Below are defect formation energy, maximum shift of a host atom and outward shift of the neighbours of 14 silicon vacancies in crystals that contain germanium. The values come from SevenNet-l3i5 calculations run in SevenNet.

```
crystal     crystal structure                                                defect  defect formation energy (eV)  max. shift of a host atom (Å)  mean outward shift of neighbours (Å)
SiGeO4                   P2_1                          Si vacancy, cell of 23 atoms                          15.2                          0.484                                  -0.2
Si3GeO8                    C2            Si vacancy (site 2 of 2), cell of 23 atoms                          15.2                          0.900                                  -0.2
Si2GeO6                    C2                          Si vacancy, cell of 35 atoms                          15.2                          0.345                                  -0.1
Ge2SiN4                P2_1/m                          Si vacancy, cell of 27 atoms                          11.1                          0.244                                   0.1
Si3Ge3N8                   C2            Si vacancy (site 2 of 2), cell of 27 atoms                          10.2                          0.194                                   0.2
Si3Ge                    P3m1            Si vacancy (site 7 of 9), cell of 47 atoms                           2.3                          0.448                                  -0.3
Si3Ge7                    R3m            Si vacancy (site 2 of 3), cell of 29 atoms                           2.1                          0.514                                  -0.3
Si14GeC                  P3m1           Si vacancy (site 2 of 14), cell of 47 atoms                           2.0                          0.404                                  -0.3
SiGe                   Pmc2_1  Si vacancy (next to 2 Ge and 2 Si), cell of 23 atoms                           1.7                          1.995                                  -0.5
Si3Ge5                     Cm            Si vacancy (site 1 of 6), cell of 31 atoms                           1.6                          0.499                                  -0.3
Si4GeSn3                 P3m1            Si vacancy (site 3 of 4), cell of 31 atoms                           1.2                          2.007                                  -0.5
Co3NiSi3Ge                 R3                          Si vacancy, cell of 31 atoms                           1.0                          0.164                                   0.0
Si4Ge3Sn                  R3m            Si vacancy (site 3 of 4), cell of 31 atoms                           0.7                          0.385                                  -0.4
Si3Ge5Sn2                  Cm            Si vacancy (site 2 of 3), cell of 29 atoms                           0.6                          1.985                                  -0.5
```

In most pairs of crystals, the one with the larger outward shift of the neighbours has the smaller maximum shift of a host atom. The Si vacancy in Si3GeO8 and the Si vacancy in Si4Ge3Sn go against this tendency. The Si vacancy in Si3GeO8 has the larger outward shift of the neighbours (-0.2 Å against -0.4 Å), yet its maximum shift of a host atom is larger: 0.900 Å against 0.385 Å. The 3 crystals that contain tin have a mean maximum shift of a host atom of 1.459 Å. The others average 0.563 Å. Of all entries, the Si vacancy in Si4GeSn3 shows the largest maximum shift of a host atom (2.007 Å) and the Si vacancy in Co3NiSi3Ge the smallest (0.164 Å). All defects are neutral. Their energies refer to atoms exchanged with the pure elements.